### Band gaps for crystals of space group R3 that contain oxygen

This page gathers band gaps for 10 crystals of space group R3 that contain oxygen. None of these numbers are measured. They come from mBJ calculations run in VASP. We did not relax the structures with the same method. They had already been relaxed with PBEsol. We list the mean atomic mass for reference. It is obtained from the formula alone.

| crystal | mean atomic mass (u) | band gap (eV) |
|---|---|---|
| YScAl2O6 | 28.4 | 5.92 |
| Sc3GaO6 | 30.1 | 5.73 |
| HfZn2GeO6 | 47.8 | 5.01 |
| Li2TaSbO6 | 41.3 | 4.37 |
| KLiTa2O6 | 50.4 | 4.17 |
| CsCdN3O6 | 34.8 | 4.06 |
| Cd2SiSnO6 | 46.8 | 3.57 |
| NaV2HO6 | 22.2 | 3.12 |
| Al2SiSnO6 | 29.7 | 2.74 |
| ScFeBi2O6 | 61.5 | 2.36 |

The band gap ranges from 2.36 eV for ScFeBi2O6 up to 5.92 eV for YScAl2O6. We do not see any clear link between mean atomic mass and band gap for these crystals. Sc3GaO6 and Al2SiSnO6 almost match in mean atomic mass, at 30.1 u and 29.7 u, but differ clearly in band gap, at 5.73 eV and 2.74 eV.